Below are volume per atom, c-axis Drude plasma energy and c-axis product of resistivity and mean free path of 6 crystals of space group P4/mmm. All values were calculated with PBEsol in VASP.

| crystal | volume per atom (Å³) | c-axis Drude plasma energy (eV) | c-axis product of resistivity and mean free path (×10⁻¹⁶ Ω m²) |
|---|---|---|---|
| Co2NiIr | 11.43 | 5.0 | 7.033 |
| AgBi | 23.34 | 7.1 | 11.907 |
| InCuSn2 | 22.19 | 9.0 | 8.012 |
| InAg2Au | 17.78 | 7.9 | 10.245 |
| ZrHfCN | 12.02 | 6.5 | 10.504 |
| Co2RuSi3 | 11.08 | 2.9 | 37.119 |

The largest volume per atom belongs to AgBi (23.34 Å³), the smallest to Co2RuSi3 (11.08 Å³). Where the c-axis Drude plasma energy is higher, the volume per atom is usually larger too. Compare InCuSn2 and AgBi: the c-axis Drude plasma energy is higher for InCuSn2 (9.0 eV, against 7.1 eV), but the volume per atom is smaller (22.19 Å³, against 23.34 Å³).